**Crystals of space group P6_3/mcm that contain gallium: band gap, mean nearest-neighbour distance, density and formation energy**

The 7 crystals of space group P6_3/mcm that contain gallium in the table below were treated with PBEsol in VASP, and their calculated band gap, mean nearest-neighbour distance, density and formation energy are listed.

| crystal | band gap (eV) | mean nearest-neighbour distance (Å) | density (g/cm³) | formation energy (eV/atom) |
|---|---|---|---|---|
| Sr6GaN5 | 0.2 | 2.345 | 4.50 | -0.71 |
| Hf5Ga3 | 0.0 | 2.739 | 12.04 | -0.48 |
| Sr6GaP5 | 0.7 | 2.749 | 3.36 | -1.02 |
| Sc5Ga3 | 0.0 | 2.809 | 4.42 | -0.54 |
| Hf5GaSn3 | 0.0 | 2.816 | 12.08 | -0.56 |
| Sr6GaAs5 | 0.5 | 2.828 | 4.05 | -1.03 |
| Y5Ga3 | 0.0 | 2.994 | 5.37 | -0.52 |

At 2.994 Å, the mean nearest-neighbour distance of Y5Ga3 is the largest in the set. The smallest value, 2.345 Å, belongs to Sr6GaN5. The mean nearest-neighbour distance gives no useful indication of the band gap for the crystals listed here. The mean nearest-neighbour distance grows with each step down the group in the series Sr6GaN5 2.345 Å, Sr6GaP5 2.749 Å, Sr6GaAs5 2.828 Å, in which all other elements are kept the same.